Calculated ionisation energy and band gap for films with (101) faces

Below are 6 films with (101) faces with their ionisation energy and band gap, all computed at the r2SCAN+D3(BJ)-ATM level using the unnamed plane-wave code.

```json
[
  {"crystal": "ZrSO(101)", "crystal structure": "P4/nmm", "film": "9.3 Å", "ionisation energy (eV)": 5.6, "band gap (eV)": 1.6},
  {"crystal": "TiO2(101)", "crystal structure": "I4_1/amd", "film": "3.5 Å", "ionisation energy (eV)": 8.2, "band gap (eV)": 3.5},
  {"crystal": "GeO2(101)", "crystal structure": "rutile", "film": "12.1 Å", "ionisation energy (eV)": 7.7, "band gap (eV)": 2.5},
  {"crystal": "HfO2(101)", "crystal structure": "P4_2/nmc", "film": "8.8 Å", "ionisation energy (eV)": 7.1, "band gap (eV)": 4.8},
  {"crystal": "BiVO4(101)", "crystal structure": "I4_1/a", "film": "9.3 Å", "ionisation energy (eV)": 6.4, "band gap (eV)": 2.9},
  {"crystal": "SrCu2S2(101)", "crystal structure": "I4/mmm", "film": "10.7 Å", "ionisation energy (eV)": 4.5, "band gap (eV)": 1.0}
]
```

In this set, the band gap is largest for HfO2(101) (4.8 eV) and smallest for SrCu2S2(101) (1.0 eV). Looking across the table, band gap and ionisation energy mostly move together, a larger band gap usually meaning a higher ionisation energy. Despite a band gap of 4.8 eV, larger than the 3.5 eV of TiO2(101), HfO2(101) has an ionisation energy of 7.1 eV, which is lower than the 8.2 eV of TiO2(101).